## Young's modulus and lattice parameter a of crystals of space group P312 that contain oxygen

The table lists Young's modulus and lattice parameter a for 12 crystals of space group P312 that contain oxygen, calculated with SevenNet-l3i5 in SevenNet.

```
crystal,Young's modulus (GPa),a (Å)
LiNiBrO6,61.9,4.8250
SrBiSbO6,94.8,5.5104
SrMnTeO6,108.0,5.1465
Pb2Sb3AsO12,111.2,5.2851
LaTiBiO6,114.0,5.4258
PbSbAsO6,117.0,5.1878
Pb2SbAs3O12,123.7,5.0808
Zr3Hf3O2,126.0,5.6342
LaTiAsO6,140.6,5.0863
AlInCu2O4,141.4,5.3943
GaBiTeO6,147.9,5.2301
AlGaCu2O4,166.0,5.0973
```

Young's modulus ranges from 61.9 GPa for LiNiBrO6 to 166.0 GPa for AlGaCu2O4. Here the lattice parameter a says little about the Young's modulus.

Not every crystal here is known to be makeable. Calculations of this kind cannot settle that, and some of these crystals exist only on paper.